The following values of lattice parameter b, bulk modulus, formation energy and mean nearest-neighbour distance were computed for 8 crystals of space group Cccm. All calculations were performed with PET-OMat-S in UPET.

```
crystal   b (Å)  bulk modulus (GPa)  formation energy (eV/atom)  mean nearest-neighbour distance (Å)
Hf4CN2     9.13               216.6                      -1.371                               2.2378
Al4AuPt    8.77               115.8                      -0.467                               2.6481
Al4AuPd    8.74               108.8                      -0.392                               2.6581
Al4NiAu    8.79               108.3                      -0.339                               2.5593
Al4AgAu    8.75                87.1                      -0.088                               2.6835
Sc2GeTe4  11.79                46.1                      -0.807                               2.9187
CaGa2Te4  11.54                23.3                      -0.687                               2.7669
BaGa2Te4  12.28                18.0                      -0.796                               2.8032
```

Of the crystals listed, Hf4CN2 has the highest bulk modulus (216.6 GPa), while BaGa2Te4 has the lowest bulk modulus (18.0 GPa). As a rule, though not without exceptions, the bulk modulus is lower for those crystals whose mean nearest-neighbour distance is larger. An exception to this is found in Al4AuPt and Al4NiAu. The mean nearest-neighbour distance of Al4AuPt is larger (2.6481 Å against 2.5593 Å), yet its bulk modulus is higher, at 115.8 GPa compared with 108.3 GPa. For the 3 crystals that contain tellurium, the bulk modulus averages 29.1 GPa. The remaining crystals average 127.3 GPa.